## Worked example with films with (11-20) faces that contain oxygen: mean nearest-neighbour distance and band gap

In this example, SIESTA 5.4.2 and PBE were used to calculate the mean nearest-neighbour distance and band gap for 7 films with (11-20) faces that contain oxygen, and the results are collected in the table below.

| crystal | crystal structure | film | mean nearest-neighbour distance (Å) | band gap (eV) |
|---|---|---|---|---|
| LaYCu2O4(11-20) | – | 8 Å, Y at the surface | 1.9355 | 2.30 |
| LaAlCu2O4(11-20) | – | 8 Å, Al at the surface | 1.9377 | 2.11 |
| MgZnO2(11-20) | P3m1 | 9.9 Å | 1.9606 | 2.11 |
| Ti2O(11-20) | CdI2 type | 8.9 Å | 2.0603 | 0.00 |
| Tl2CO(11-20) | P3m1 | 5.8 Å | 2.2826 | 0.00 |
| CsRbO(11-20) | – | 8 Å, Rb at the surface | 2.5880 | 0.73 |
| Cs2O(11-20) | – | 8 Å, Cs at the surface | 2.6454 | 0.95 |

Next, compare band gap and mean nearest-neighbour distance. In this table, a larger band gap usually goes along with a smaller mean nearest-neighbour distance. Exceptions do occur, such as Cs2O(11-20) compared with Ti2O(11-20). With 0.95 eV against 0.00 eV, Cs2O(11-20) has the larger band gap, but its mean nearest-neighbour distance (2.6454 Å) is larger than that of Ti2O(11-20) (2.0603 Å).